# Elemental crystals: Young's modulus, bulk modulus and transverse speed of sound

This page collects calculated Young's modulus, bulk modulus and transverse speed of sound for 6 elemental crystals. The calculations used RPBE as implemented in SIESTA.

| crystal | structure | Young's modulus (GPa) | bulk modulus (GPa) | transverse speed of sound (km/s) |
|---|---|---|---|---|
| C | diamond | 1079.7 | 416.90 | 12.16 |
| Si | diamond | 153.8 | 86.46 | 5.35 |
| Mg | fcc | 38.5 | 30.50 | 2.97 |
| Ge | diamond | 97.7 | 59.97 | 2.90 |
| Ca | fcc | 23.7 | 23.32 | 2.38 |
| Sn | diamond | 49.7 | 32.11 | 1.98 |

The transverse speed of sound is highest for C and lowest for Sn, with values of 12.16 km/s and 1.98 km/s. There is a general tendency for the Young's modulus to be higher in crystals where the transverse speed of sound is higher. Mg and Ge break the pattern. Mg has the higher transverse speed of sound, 2.97 km/s to 2.90 km/s, but its Young's modulus is lower, 38.5 GPa to 97.7 GPa.